Here we have 8 crystals of space group Pmn2_1 that contain nitrogen, and for each one the table lists the lattice parameter c and formation energy, which we calculated with PET-OMat-S in UPET.

```
crystal    c (Å)  formation energy (eV/atom)
ZrTiN       5.18                     -1.2782
Nb2VN3      5.04                     -1.1218
GaAlN2      5.13                     -0.9880
VW2N3       4.91                     -0.6211
AlGaPN      5.73                     -0.4614
Li2AlAgN2   4.83                     -0.4517
W3MoN4      4.95                     -0.2641
Zn3TeN4     5.44                      0.2013
```

The formation energy spans from -1.2782 eV/atom for ZrTiN up to 0.2013 eV/atom for Zn3TeN4. Formation energy and lattice parameter c don't seem to be connected in any clear way for these crystals.